For 11 point defects in crystals that contain carbon I give here the change in volume per atom, density of states near the Fermi level and distance to the site's neighbours. The values come from my own calculations with PBEsol, run in the unnamed plane-wave code.

| crystal | crystal structure | defect | change in volume (%) | DOS within 0.4 eV of the Fermi level (states/eV per atom) | mean distance to neighbours (Å) |
|---|---|---|---|---|---|
| HfNbAlC | P-3m1 | B-doped, cell of 32 atoms | 0.95 | 0.37 | 2.2626 |
| Ta2WMoC4 | Amm2 | P-doped, cell of 24 atoms | 3.29 | 0.48 | 2.3557 |
| B13C2 | R-3m | N-doped, cell of 60 atoms | −0.63 | 0.17 | 1.7362 |
| Ti6AlSiC4 | P-6m2 | B-doped, cell of 48 atoms | 0.62 | 0.31 | 2.1640 |
| Ta4VC5 | R-3m | Zr-doped, cell of 40 atoms | 0.68 | 0.36 | 2.2609 |
| Zr3CN | R-3 | Hf-doped, cell of 30 atoms | −0.22 | 0.59 | 2.2650 |
| MoSi5C6 | Cm | B-doped, cell of 36 atoms | 0.66 | 0.22 | 2.0549 |
| Si3Ge2SnC2 | P3m1 | Sb-doped, cell of 32 atoms | 0.72 | 0.19 | 2.2093 |
| Zr5Al2C3 | R-3m | 6.67% Ta | −1.21 | 0.35 | 2.2965 |
| Ti6CN5 | C2/m | F-doped, cell of 24 atoms | 1.68 | 0.41 | 2.2724 |
| TaNb2C3 | P2/m | W-doped, cell of 24 atoms | −0.62 | 0.35 | 2.2007 |

Where one crystal has a higher density of states near the Fermi level than another, its distance to the site's neighbours is usually larger too. The distance to the site's neighbours of B-doped HfNbAlC is smaller than that of Zr5Al2C3 with 6.67% Ta (2.2626 Å against 2.2965 Å), even though B-doped HfNbAlC has the higher density of states near the Fermi level (0.37 states/eV per atom against 0.35 states/eV per atom). The highest density of states near the Fermi level in the table belongs to Hf-doped Zr3CN (0.59 states/eV per atom), the lowest to N-doped B13C2 (0.17 states/eV per atom).